## Crystals of four elements: maximum zone-centre phonon frequency without LO shift, formation energy and longitudinal speed of sound

This file covers 14 crystals of four elements. Their maximum zone-centre phonon frequency without LO shift, formation energy and longitudinal speed of sound are results of calculations with PET-MAD-S 1.6 in UPET 0.3.1, not measured values. Mean atomic masses are included for reference. They follow from the formula of each crystal.

```
crystal             mean atomic mass (u)  max. phonon at Γ, no LO shift (cm⁻¹)  formation energy (eV/atom)  longitudinal speed of sound (km/s)
B8Sb3As2P3 (P3m1)                     43                                   776                        0.04                                7.52
Ti4InSbC2 (P-6m2)                     57                                   594                       -0.83                                6.19
Ga2SbAsN2 (P3m1)                      61                                   547                        0.23                                4.50
ZrHfNbN3 (P3m1)                       67                                   522                       -1.68                                6.20
Ga4InAs4N (R3m)                       71                                   576                       -0.34                                4.80
W2MoSi5Ge (Cm)                        75                                   422                       -0.28                                6.70
GeSnSeS (P4/mmm)                      76                                    99                       -0.26                                4.19
ScZn2Te3F (P-6m2)                     83                                   282                       -1.18                                3.75
TiRuWC (P-6m2)                        86                                   667                       -0.41                                5.88
Ga3InSb2As2 (P3m1)                    90                                   252                       -0.25                                4.08
Ga2In4Sb3As3 (Cm)                     99                                   227                       -0.27                                3.90
Al2W4CN (P-3m1)                      102                                   705                       -0.04                                5.29
AgRu5WMo (Amm2)                      112                                   249                        0.15                                5.57
ZnHgTeSe (P3m1)                      118                                   203                       -0.45                                3.29
```

Values of the longitudinal speed of sound lie between 3.29 km/s, for ZnHgTeSe, and 7.52 km/s, for B8Sb3As2P3. Crystals with a higher longitudinal speed of sound tend to have a higher maximum zone-centre phonon frequency without LO shift as well, although the relation is not strict. One case that departs from this is W2MoSi5Ge, whose longitudinal speed of sound of 6.70 km/s exceeds the 5.29 km/s of Al2W4CN, while its maximum zone-centre phonon frequency without LO shift of 422 cm⁻¹ is lower than the 705 cm⁻¹ of Al2W4CN.

The data set includes crystals that exist only on paper. Whether each of them can be made is not something these calculations reveal.